**Calculated density and volume per atom of crystals that contain oxygen**

For 9 crystals that contain oxygen, we calculated the density and volume per atom with revPBE, using the unnamed code. The results are collected in the table below. Unlike the other columns, the mean atomic mass is simply worked out from the formula.

<table>
<tr><th>crystal</th><th>structure</th><th>mean atomic mass (u)</th><th>density (g/cm³)</th><th>volume per atom (Å³)</th></tr>
<tr><td>Li2O</td><td>antifluorite</td><td>10</td><td>1.93</td><td>8.6</td></tr>
<tr><td>CO2</td><td>I-42d</td><td>15</td><td>3.04</td><td>8.0</td></tr>
<tr><td>MgO</td><td>rock salt</td><td>20</td><td>3.39</td><td>9.9</td></tr>
<tr><td>SrVO3</td><td>cubic perovskite</td><td>37</td><td>5.29</td><td>11.7</td></tr>
<tr><td>CuO</td><td>Cccm</td><td>40</td><td>5.75</td><td>11.5</td></tr>
<tr><td>FeO</td><td>rock salt</td><td>36</td><td>5.83</td><td>10.2</td></tr>
<tr><td>LuTiO</td><td>P4/nmm</td><td>80</td><td>6.93</td><td>19.1</td></tr>
<tr><td>HfO2</td><td>fluorite</td><td>70</td><td>10.39</td><td>11.2</td></tr>
<tr><td>HfO2</td><td>Pnma</td><td>70</td><td>11.23</td><td>10.4</td></tr>
</table>

The mean atomic mass and the volume per atom broadly follow each other in this table: where one is higher, the other is mostly larger. Compare HfO2 (Pnma) and SrVO3: HfO2 (Pnma) has a higher mean atomic mass, 70 u against 37 u, and still its volume per atom of 10.4 Å³ is smaller than the 11.7 Å³ of SrVO3. The volume per atom ranges from 8.0 Å³ for CO2 to 19.1 Å³ for LuTiO.